**Table of distance to the site's neighbours and change in volume per atom, point defects in crystals that contain tantalum**

Calculated values of distance to the site's neighbours and change in volume per atom for 12 point defects in crystals that contain tantalum follow. Method: PBEsol. Program: VASP 6.6.1.

```json
[
  {"crystal": "Ta3Sn", "crystal structure": "Pm-3n", "defect": "4.17% Hf", "mean distance to neighbours (Å)": 3.0847, "change in volume (%)": 0.479},
  {"crystal": "Ta2Se8I", "crystal structure": "I422", "defect": "Te-doped, cell of 44 atoms", "mean distance to neighbours (Å)": 2.9932, "change in volume (%)": -1.708},
  {"crystal": "LiScTaS4", "crystal structure": "P2/m", "defect": "25% Cl", "mean distance to neighbours (Å)": 2.8994, "change in volume (%)": 8.604},
  {"crystal": "Ti2Ta2NbC5", "crystal structure": "R3m", "defect": "20% P", "mean distance to neighbours (Å)": 2.5943, "change in volume (%)": 9.007},
  {"crystal": "TaNi2", "crystal structure": "I4/mmm", "defect": "20% Ti", "mean distance to neighbours (Å)": 2.5543, "change in volume (%)": -1.143},
  {"crystal": "TaNbP2", "crystal structure": "Pmm2", "defect": "6.25% S", "mean distance to neighbours (Å)": 2.5196, "change in volume (%)": -0.249},
  {"crystal": "TaSiC2", "crystal structure": "P3m1", "defect": "12.5% P", "mean distance to neighbours (Å)": 2.2716, "change in volume (%)": 4.959},
  {"crystal": "TaNb3C4", "crystal structure": "Pm-3m", "defect": "Zr-doped, cell of 32 atoms", "mean distance to neighbours (Å)": 2.2677, "change in volume (%)": 0.911},
  {"crystal": "Hf2Ta2VC5", "crystal structure": "R3m", "defect": "20% N", "mean distance to neighbours (Å)": 2.2584, "change in volume (%)": -1.007},
  {"crystal": "TaNbN2", "crystal structure": "Pmm2", "defect": "O-doped, cell of 32 atoms", "mean distance to neighbours (Å)": 2.2359, "change in volume (%)": 0.082},
  {"crystal": "Ta3SiC4", "crystal structure": "P-43m", "defect": "16.7% Ga", "mean distance to neighbours (Å)": 2.0615, "change in volume (%)": -0.939},
  {"crystal": "LaTaSi2O8", "crystal structure": "I-4m2", "defect": "25% Sb", "mean distance to neighbours (Å)": 1.9804, "change in volume (%)": 5.755}
]
```

Ta3Sn with 4.17% Hf has the largest distance to the site's neighbours in the table (3.0847 Å), and LaTaSi2O8 with 25% Sb has the smallest distance to the site's neighbours (1.9804 Å). Sorting by the distance to the site's neighbours gives no recognizable order in the change in volume per atom.

Mean distance to the site's neighbours: 2.1045 Å for the 3 crystals that contain silicon, 2.6008 Å for the rest. Ti2Ta2NbC5 with 20% P (2.5943 Å) and TaNi2 with 20% Ti (2.5543 Å) match in distance to the site's neighbours. Their change in volume per atom differs: 9.007 % for Ti2Ta2NbC5 with 20% P, -1.143 % for TaNi2 with 20% Ti.